Table of band gap and lattice parameter a for crystals of space group P-3m1 that contain iodine

The band gap and lattice parameter a given below were computed for 7 crystals of space group P-3m1 that contain iodine at the PBEsol level, with GPAW used for all runs.

| crystal | band gap (eV) | a (Å) |
|---|---|---|
| SrHfI2 | 0.0 | 3.7130 |
| Y3Si2I | 0.0 | 4.1356 |
| Na3I2Br | 3.3 | 4.4203 |
| KAgI2 | 2.2 | 4.4860 |
| K2AgI3 | 2.4 | 4.6241 |
| KTlI2 | 2.8 | 4.8168 |
| Cs5RbI6 | 3.9 | 5.3636 |

The largest lattice parameter a in the table is found for Cs5RbI6 (5.3636 Å), and the smallest lattice parameter a for SrHfI2 (3.7130 Å). A larger lattice parameter a mostly goes together with a larger band gap in this table. A counterexample is given by K2AgI3 and Na3I2Br. Although K2AgI3 has the larger lattice parameter a (4.6241 Å against 4.4203 Å), a smaller band gap is obtained for it (2.4 eV against 3.3 eV).